Computed band gaps for a set of crystals that contain potassium

Listed below are 9 crystals that contain potassium together with their band gaps, as calculated with PBE0 in VASP 6.6.1. Only the mean atomic mass is not a calculated quantity here. It is determined by the chemical formula.

| crystal | structure | band gap (eV) | mean atomic mass (u) |
|---|---|---|---|
| KI | NiAs type | 5.54 | 83.00 |
| KI | zinc blende | 5.60 | 83.00 |
| KI | CsCl type | 5.00 | 83.00 |
| KBr | R3m | 6.20 | 59.50 |
| KBr | zinc blende | 6.13 | 59.50 |
| KTaO3 | cubic perovskite | 4.23 | 53.61 |
| KCl | CsCl type | 6.95 | 37.27 |
| KCl | zinc blende | 6.78 | 37.27 |
| K2S | antifluorite | 4.00 | 36.75 |

The band gap is largest for KCl (CsCl type) (6.95 eV) and smallest for K2S (4.00 eV). The mean atomic mass does not follow the band gap in any recognisable way across this set. In the series KCl (zinc blende) 6.78 eV, KBr (zinc blende) 6.13 eV, KI (zinc blende) 5.60 eV, only one element changes, moving down a group of the periodic table, and the band gap falls at every step.